**Zirconium-doped crystals and their change in volume per atom, distance to the site's neighbours and substitution energy**

For this table we took 12 zirconium-doped crystals and ran PET-MAD-S 1.6 calculations in UPET to get their change in volume per atom, distance to the site's neighbours and substitution energy.

| crystal | crystal structure | defect | change in volume (%) | mean distance to neighbours (Å) | substitution energy (eV) |
|---|---|---|---|---|---|
| LaAs | rock salt | Zr-doped, cell of 54 atoms | −1.158 | 2.8798 | 1.36 |
| La2Zn17 | R-3m | Zr-doped, cell of 38 atoms | −2.666 | 3.2289 | 1.16 |
| ThPdSn | half-Heusler | Zr-doped, cell of 24 atoms | −2.216 | 2.8152 | 0.95 |
| YIr2Si2 | P4/nmm | Zr-doped, cell of 30 atoms | −0.925 | 3.1365 | 0.75 |
| ScAlN2 | R-3m | Zr-doped, +2% biaxial strain in the (0001) plane, cell of 32 atoms | 0.485 | 2.2049 | 0.58 |
| ScAl | CsCl type | Zr-doped, cell of 32 atoms | −0.041 | 2.9186 | 0.25 |
| HfTi2CN2 | P3m1 | Zr-doped, cell of 24 atoms | 0.356 | 2.2655 | 0.18 |
| HfTi2N3 | I4/mmm | Zr-doped, cell of 30 atoms | 0.343 | 2.2088 | 0.16 |
| Ru | hcp | Zr-doped, cell of 36 atoms | 1.386 | 2.7424 | −0.53 |
| TaC | rock salt | Zr-doped, cell of 54 atoms | 0.613 | 2.2873 | −0.74 |
| NbN | WC type | Zr-doped, cell of 36 atoms | 0.683 | 2.2773 | −0.76 |
| WN | WC type | Zr-doped, cell of 36 atoms | 1.101 | 2.2661 | −3.42 |

As a tendency rather than a strict rule, the crystals with the larger changes in volume per atom had the lower substitution energies. Zr-doped ScAlN2 and Zr-doped HfTi2N3 were among the cases that broke the trend. With 0.485 %, Zr-doped ScAlN2 had a change in volume per atom that was larger than the 0.343 % of Zr-doped HfTi2N3, and still its substitution energy of 0.58 eV was higher than the 0.16 eV of Zr-doped HfTi2N3. When we split the table, the 5 crystals that contain nitrogen averaged a substitution energy of −0.65 eV and the rest one of 0.46 eV. Looking down the substitution energy column, Zr-doped LaAs came out on top with 1.36 eV, while Zr-doped WN was at the other end with −3.42 eV. Each defect was neutral, and its energy counted atoms as exchanged with the pure elements.